# Data for point defects in crystals that contain silicon: distance to the site's neighbours and change in volume per atom

The 8 point defects in crystals that contain silicon below are listed with their distance to the site's neighbours and change in volume per atom, computed by PET-MAD-S 1.6 in UPET 0.3.1.

| crystal | crystal structure | defect | mean distance to neighbours (Å) | change in volume (%) |
|---|---|---|---|---|
| Y5Si3 | P6_3/mcm | Ga-doped, cell of 32 atoms | 3.231 | 0.593 |
| CoNiSi4 | P4/mmm | 25% As, −1% biaxial strain in the (001) plane | 2.360 | 4.911 |
| Si5Ge | C2/m | As-doped, cell of 24 atoms | 2.448 | −0.094 |
| Si3Ge2Sn | P3m1 | 16.7% Pb | 2.637 | 0.583 |
| Pt8Si5Ge3 | Cm | 6.67% As | 2.694 | 0.542 |
| PdRuSi4 | R-3m | Ge-doped, cell of 24 atoms | 2.700 | 0.787 |
| Si3Ge6Sn | Cm | P-doped, cell of 30 atoms | 2.394 | −0.119 |
| TiSi2 | Fddd | 25% Hf | 2.742 | 4.345 |

The distance to the site's neighbours ranges from 2.360 Å for CoNiSi4 with 25% As to 3.231 Å for Ga-doped Y5Si3. Within this set, the distance to the site's neighbours gives no useful indication of the change in volume per atom.